Computed band gap and surface energy across films with (010) faces that contain gallium

The table lists the band gap and surface energy of 8 films with (010) faces that contain gallium, calculated with PBEsol in VASP.

```
crystal          crystal structure    film  band gap (eV)  surface energy (J/m²)
Li2Ga2Se3S(010)                 Cm   9.8 Å           1.03                    0.2
AlGaB2N4(010)                   Cm   7.1 Å           2.07                    1.4
GaIn3P4(010)                    Cm  10.2 Å           1.40                    0.6
GaIn2Sb2As(010)               Imm2  13.3 Å           0.00                    0.5
Ga2In2As3P(010)                 Cm   6.2 Å           0.30                    0.6
Ga(010)                       Cmce   7.6 Å           0.00                    0.9
Ga3Sb2As(010)                 Imm2   6.3 Å           0.00                    0.6
Sc2GaInN4(010)              P2_1/m   6.3 Å           0.77                    2.0
```

Across the table, knowing the band gap of a crystal says little about its surface energy. Of all entries, Sc2GaInN4(010) has the highest surface energy, 2.0 J/m², and Li2Ga2Se3S(010) the lowest, 0.2 J/m².